### Table of minimum direct gap and ionisation energy for films that contain carbon

Below are 10 films that contain carbon. The minimum direct gap and ionisation energy in the table come from PBEsol calculations run in SIESTA.

```
crystal         crystal structure                     film  minimum direct gap (eV)  ionisation energy (eV)
In2CS(11-20)                 P3m1                    5.7 Å                     0.23                    4.56
Ge7C(11-20)                  P3m1                    3.8 Å                     0.48                    4.70
GePb2C(11-20)                 R3m                    4.1 Å                     0.56                    4.43
K2PtC2(11-20)                   –   10 Å, K at the surface                     0.68                    2.07
Nb2SeCO2(100)                P2_1                   10.9 Å                     0.70                    6.41
Si9C(11-20)                   R3m                    3.7 Å                     0.71                    5.07
RbKPtC2(11-20)                  –  10 Å, Rb at the surface                     0.79                    1.77
Cs2PtC2(11-20)              P-3m1                   11.5 Å                     1.12                    1.82
SiC(110)              zinc blende          4.6 Å, H-capped                     2.82                    5.24
SnC(11-20)               wurtzite          5.3 Å, H-capped                     3.38                    4.98
```

Sorting by minimum direct gap does not put the ionisation energy in any recognizable order. Of all entries, SnC(11-20) has the largest minimum direct gap (3.38 eV), while the minimum direct gap of In2CS(11-20) is smallest (0.23 eV).